Point defects in crystals that contain silicon: substitution energy and distance to the site's neighbours

Below are the substitution energy and distance to the site's neighbours of 7 point defects in crystals that contain silicon. All values were calculated with MACE-MPA-0 using MACE.

```json
[
  {"crystal": "ZrSiC2", "crystal structure": "P6_3mc", "defect": "Hf-doped, +1% biaxial strain in the (0001) plane, cell of 32 atoms", "substitution energy (eV)": -0.38, "mean distance to neighbours (Å)": 2.12},
  {"crystal": "Be2SiGeAs4", "crystal structure": "I-4", "defect": "Ga-doped, cell of 40 atoms", "substitution energy (eV)": -0.05, "mean distance to neighbours (Å)": 2.46},
  {"crystal": "SiGe2", "crystal structure": "Imma", "defect": "As-doped, cell of 30 atoms", "substitution energy (eV)": 0.06, "mean distance to neighbours (Å)": 2.50},
  {"crystal": "CoNi3Si4", "crystal structure": "R3", "defect": "Ga-doped, cell of 32 atoms", "substitution energy (eV)": 0.10, "mean distance to neighbours (Å)": 2.59},
  {"crystal": "Si7Sn", "crystal structure": "P-43m", "defect": "In-doped, cell of 32 atoms", "substitution energy (eV)": 0.45, "mean distance to neighbours (Å)": 2.55},
  {"crystal": "ZrTiCoSi2", "crystal structure": "I-4m2", "defect": "Nb-doped, cell of 25 atoms", "substitution energy (eV)": 1.36, "mean distance to neighbours (Å)": 3.07},
  {"crystal": "CoSi", "crystal structure": "P2_13", "defect": "Fe-doped, cell of 32 atoms", "substitution energy (eV)": 1.40, "mean distance to neighbours (Å)": 2.54}
]
```

The largest distance to the site's neighbours in the table belongs to Nb-doped ZrTiCoSi2 (3.07 Å), the smallest to Hf-doped ZrSiC2 (2.12 Å). Where the distance to the site's neighbours is larger, the substitution energy tends to be higher too. Against the tendency, Ga-doped CoNi3Si4 has a larger distance to the site's neighbours than Fe-doped CoSi (2.59 Å against 2.54 Å) and still a substitution energy that is lower, 0.10 eV against 1.40 eV. Close in distance to the site's neighbours (2.55 Å and 2.54 Å), In-doped Si7Sn and Fe-doped CoSi are clearly apart in substitution energy (0.45 eV and 1.40 eV). The 3 crystals that contain cobalt have a mean distance to the site's neighbours of 2.73 Å, the others one of 2.41 Å. All defects are taken as neutral, with energies referred to atoms exchanged with the pure elements.